This table covers 11 crystals that contain mercury. For each, it gives the Poisson's ratio, minimum optical phonon frequency and elastic constant C12. We calculated them with PBE in SIESTA 5.4.2.

| crystal | structure | Poisson's ratio | min. optical phonon at Γ (cm⁻¹) | C12 (GPa) |
|---|---|---|---|---|
| CdHgS2 | P-4m2 | 0.3799 | 33.04 | 40.0 |
| Zn3HgSeS3 | P3m1 | 0.3417 | 20.04 | 45.4 |
| Cd2HgTe3 | I-4m2 | 0.3630 | 29.83 | 24.0 |
| Cd3HgSeS3 | P3m1 | 0.3691 | 23.20 | 44.7 |
| MgHgNF | P3m1 | 0.3525 | 33.82 | 58.0 |
| HgCdSe2 | R3m | 0.3662 | 26.92 | 35.8 |
| CdHg4Te5 | I-4m2 | 0.3283 | 22.35 | 19.7 |
| HgZnTe2 | P-4m2 | 0.3185 | 37.91 | 27.1 |
| NaHgP | P6_3mc | 0.3376 | 20.81 | 51.8 |
| HgAl2Se4 | spinel | 0.3521 | 46.14 | 61.3 |
| CdHgS2 | R3m | 0.3592 | 33.50 | 41.4 |

The Poisson's ratio and the minimum optical phonon frequency show no clear relation in this table. Crystals that contain tellurium number 3. On average their Poisson's ratio is 0.3366, against 0.3573 for the others. The Poisson's ratio is highest for CdHgS2 (P-4m2), at 0.3799. It is lowest for HgZnTe2, at 0.3185. Some of these crystals exist only on paper. Calculations of this kind do not show which of them can be made.